For 7 crystals of space group Fm-3m, the minimum direct gaps were calculated with LDA using VASP, and the results are collected in the following table. The atomic positions and cell shapes were optimized in advance with another method, r2SCAN. The mean atomic mass needs no calculation, since it is determined by the formula of each crystal. A calculation of this kind does not reveal whether a crystal can be made. Some of the crystals considered here exist only on paper.

```
crystal    minimum direct gap (eV)  mean atomic mass (u)
K2SeBr6                        1.8                  70.7
Rb2SeBr6                       1.9                  81.0
Cs2SeBr6                       2.0                  91.6
Ba2TaAsO6                      2.3                  62.7
Rb2TeCl6                       2.7                  56.8
Ba2ZrSnO6                      4.1                  58.1
Rb2NaAlF6                      6.9                  33.5
```

Crystals with a higher mean atomic mass tend to have a smaller minimum direct gap, although the relation is not strict. The comparison of Cs2SeBr6 with K2SeBr6 runs against this pattern. Although Cs2SeBr6 has a higher mean atomic mass (91.6 u versus 70.7 u), its minimum direct gap of 2.0 eV is larger than that of K2SeBr6 (1.8 eV). The mean minimum direct gap is 1.9 eV among the 3 crystals that contain selenium and 4.0 eV among those that do not. The values of minimum direct gap span the interval between K2SeBr6, at 1.8 eV, and Rb2NaAlF6, at 6.9 eV.